Results for point defects in crystals that contain selenium: change in volume per atom, maximum gap near the Fermi level and distance to the site's neighbours

The following table holds change in volume per atom, maximum gap near the Fermi level and distance to the site's neighbours of 16 point defects in crystals that contain selenium, as computed with PBEsol in VASP 6.6.1.

| crystal | crystal structure | defect | change in volume (%) | max. gap near the Fermi level (eV) | mean distance to neighbours (Å) |
|---|---|---|---|---|---|
| Zn6Te5Se | P31m | 16.7% In | 5.99 | 0.61 | 2.885 |
| MgSe | zinc blende | I-doped, cell of 32 atoms | 2.95 | 2.38 | 2.982 |
| ZnHgSiSe4 | I-4 | Bi-doped, cell of 35 atoms | 2.58 | 0.86 | 2.735 |
| Zn4TeSeS2 | Pmm2 | 12.5% Cl, −3% biaxial strain in the (010) plane | 2.03 | 0.69 | 2.562 |
| Cd2SeS | R3m | 25% As, −3% biaxial strain in the (0001) plane | 1.08 | 0.29 | 2.545 |
| Al2Se3 | Cc | 5.56% Sb | 0.94 | 0.55 | 2.588 |
| Zn5HgSe3S3 | P3m1 | Mg-doped, cell of 36 atoms | 0.91 | 0.81 | 2.528 |
| Zn2TeSe | P3m1 | Ag-doped, cell of 36 atoms | 0.33 | 0.62 | 2.627 |
| VCu3Se4 | P-43m | 25% As | 0.06 | 0.71 | 2.361 |
| Pb6Te5Se | P-3m1 | Bi-doped, cell of 36 atoms | −0.16 | 0.40 | 3.073 |
| Cu2ZnSnSe4 | I-42m | As-doped, cell of 40 atoms | −0.47 | 0.26 | 2.548 |
| CaSeO4 | I4_1/a | Cd-doped, cell of 24 atoms | −0.79 | 2.67 | 2.438 |
| CdSe | zinc blende | 6.25% Mn | −1.06 | 0.30 | 2.503 |
| In2CdSe4 | P-42m | Al-doped, +1% biaxial strain in the (001) plane, cell of 28 atoms | −1.27 | 0.81 | 2.426 |
| Mg2Cd4TeSe5 | P3m1 | Be-doped, cell of 48 atoms | −1.64 | 0.26 | 2.378 |
| ZnCd4Se5 | I-4m2 | 20% P | −2.92 | 0.43 | 2.525 |

The change in volume per atom is largest for Zn6Te5Se with 16.7% In (5.99 %) and smallest for ZnCd4Se5 with 20% P (−2.92 %). We see a general tendency for a larger distance to the site's neighbours to go with a larger change in volume per atom. Bi-doped Pb6Te5Se and Zn4TeSeS2 with 12.5% Cl do not fit the tendency. With the larger distance to the site's neighbours (3.073 Å against 2.562 Å), Bi-doped Pb6Te5Se still has the smaller change in volume per atom (−0.16 % against 2.03 %). For the 5 entries that contain cadmium, the mean change in volume per atom comes to −1.16 %. The other entries give 1.31 %. Mg-doped Zn5HgSe3S3 and ZnCd4Se5 with 20% P have nearly the same distance to the site's neighbours (2.528 Å and 2.525 Å), but their change in volume per atom differs clearly: 0.91 % against −2.92 %.